Calculated values of longitudinal speed of sound, formation energy and mean nearest-neighbour distance are given below for 11 crystals that contain lead. All were obtained with PBEsol using CP2K.

| crystal | structure | longitudinal speed of sound (km/s) | formation energy (eV/atom) | mean nearest-neighbour distance (Å) |
|---|---|---|---|---|
| CaPbB4C4 | I422 | 6.918 | 0.0456 | 1.803 |
| KBaNbPbO6 | F-43m | 6.114 | −2.1643 | 2.202 |
| PdPb2O3 | Immm | 3.889 | −0.8090 | 2.218 |
| Ge3Pb | Cm | 3.534 | 0.1630 | 2.573 |
| CaPbCl4 | R-3m | 3.822 | −1.8604 | 2.904 |
| GePbTeSe | P4/mmm | 3.637 | −0.2034 | 3.025 |
| PbCl2 | fluorite | 3.275 | −1.2415 | 3.029 |
| Pb4TeSeS2 | Pmmm | 3.401 | −0.5244 | 3.064 |
| Pb4Te2SeS | Pmmm | 3.287 | −0.4801 | 3.147 |
| AgPb3 | Cu3Au type | 2.486 | 0.1084 | 3.403 |
| Ca3La3Pb2 | R-3m | 3.214 | −0.3527 | 3.543 |

The longitudinal speed of sound ranges from 2.486 km/s for AgPb3 to 6.918 km/s for CaPbB4C4. The longitudinal speed of sound is mostly lower where the mean nearest-neighbour distance is larger. This tendency is not followed by CaPbCl4 and Ge3Pb. Although CaPbCl4 has the larger mean nearest-neighbour distance (2.904 Å against 2.573 Å), its longitudinal speed of sound is higher (3.822 km/s against 3.534 km/s). The mean nearest-neighbour distance of KBaNbPbO6 (2.202 Å) is nearly the same as that of PdPb2O3 (2.218 Å), but the longitudinal speed of sound differs clearly: 6.114 km/s against 3.889 km/s.